## Mean nearest-neighbour distance and density of crystals of space group P4/mmm

The table below lists the mean nearest-neighbour distance and density of 16 crystals of space group P4/mmm, calculated with CHGNet 0.3.0 in the chgnet package.

```json
[
  {"crystal": "K2IBr", "mean nearest-neighbour distance (Å)": 3.58, "density (g/cm³)": 3.22},
  {"crystal": "Hf2VRh", "mean nearest-neighbour distance (Å)": 2.84, "density (g/cm³)": 12.03},
  {"crystal": "Al3CoNi2", "mean nearest-neighbour distance (Å)": 2.48, "density (g/cm³)": 5.99},
  {"crystal": "ScInN2", "mean nearest-neighbour distance (Å)": 2.29, "density (g/cm³)": 6.37},
  {"crystal": "SrCaZr2O6", "mean nearest-neighbour distance (Å)": 2.26, "density (g/cm³)": 4.61},
  {"crystal": "TaPb2BiO6", "mean nearest-neighbour distance (Å)": 2.25, "density (g/cm³)": 9.57},
  {"crystal": "KZr2BiO6", "mean nearest-neighbour distance (Å)": 2.24, "density (g/cm³)": 6.03},
  {"crystal": "NbSnPb2O6", "mean nearest-neighbour distance (Å)": 2.21, "density (g/cm³)": 8.47},
  {"crystal": "LuPb2SbO6", "mean nearest-neighbour distance (Å)": 2.20, "density (g/cm³)": 9.16},
  {"crystal": "KScSn2O6", "mean nearest-neighbour distance (Å)": 2.17, "density (g/cm³)": 5.24},
  {"crystal": "La2CrSnO6", "mean nearest-neighbour distance (Å)": 2.16, "density (g/cm³)": 6.78},
  {"crystal": "TiTaN2", "mean nearest-neighbour distance (Å)": 2.16, "density (g/cm³)": 10.43},
  {"crystal": "SrCuO2", "mean nearest-neighbour distance (Å)": 2.14, "density (g/cm³)": 5.60},
  {"crystal": "Mg3ZnO4", "mean nearest-neighbour distance (Å)": 2.12, "density (g/cm³)": 4.29},
  {"crystal": "LiTiO2", "mean nearest-neighbour distance (Å)": 1.99, "density (g/cm³)": 4.08},
  {"crystal": "MoTe2O9", "mean nearest-neighbour distance (Å)": 1.92, "density (g/cm³)": 4.83}
]
```

K2IBr has the largest mean nearest-neighbour distance in the table, at 3.58 Å, whereas the smallest mean nearest-neighbour distance belongs to MoTe2O9, at 1.92 Å. In this table there is no clear relation between the density and the mean nearest-neighbour distance.